A table of computed lattice parameter a and density for crystals of space group P-4m2

Computed values of the lattice parameter a and density are given for 7 crystals of space group P-4m2. We used vdW-DF-C09 within SIESTA.

```
crystal   a (Å)  density (g/cm³)
Zn2SeS     3.88            4.846
ZrHfS4     4.36            5.489
Ni3Pt3P2   3.65           13.325
ZrHfSe4    4.60            6.890
In2PN      3.88            5.539
CsKMgSe2   4.85            3.487
ZrHfO4     3.58            8.332
```

CsKMgSe2 has the largest lattice parameter a in the table, at 4.85 Å. ZrHfO4 has the smallest, at 3.58 Å. In most cases, the crystals with a larger lattice parameter a have a lower density.

The trend does not hold for ZrHfSe4 and Zn2SeS. ZrHfSe4 has a lattice parameter a of 4.60 Å, which is larger than the 3.88 Å of Zn2SeS. Its density of 6.890 g/cm³ is still higher than the 4.846 g/cm³ of Zn2SeS. The 3 crystals that contain selenium have a mean lattice parameter a of 4.44 Å. The remaining crystals average 3.87 Å. Moving one element down its group gives ZrHfO4 3.58 Å, ZrHfS4 4.36 Å, ZrHfSe4 4.60 Å. The lattice parameter a increases steadily.